Calculations with SevenNet-l3i5 in SevenNet yielded the substitution energy, distance to the site's neighbours and change in volume per atom of 6 point defects in crystals that contain beryllium, which are listed below.

| crystal | crystal structure | defect | substitution energy (eV) | mean distance to neighbours (Å) | change in volume (%) |
|---|---|---|---|---|---|
| BeCo | CsCl type | Fe-doped, cell of 32 atoms | 1.2 | 2.33 | 1.553 |
| BeCdTeSe | P3m1 | I-doped, cell of 36 atoms | 0.4 | 2.58 | 1.262 |
| Be2Cu | cubic Laves | Zn-doped, cell of 24 atoms | 0.4 | 2.56 | 0.633 |
| BeSe | zinc blende | As-doped, cell of 54 atoms | 1.6 | 2.26 | 0.072 |
| LiBeAs | P4/nmm | P-doped, cell of 24 atoms | -0.4 | 2.20 | -1.103 |
| TaBe2 | cubic Laves | Cu-doped, cell of 24 atoms | -0.1 | 2.74 | -2.215 |

Among the crystals considered, Cu-doped TaBe2 has the largest distance to the site's neighbours (2.74 Å) and P-doped LiBeAs the smallest (2.20 Å). Within this set, the substitution energy does not vary in any consistent way with the distance to the site's neighbours. Each defect is taken to be neutral, and the energies refer to atoms added or removed by exchange with the pure elements.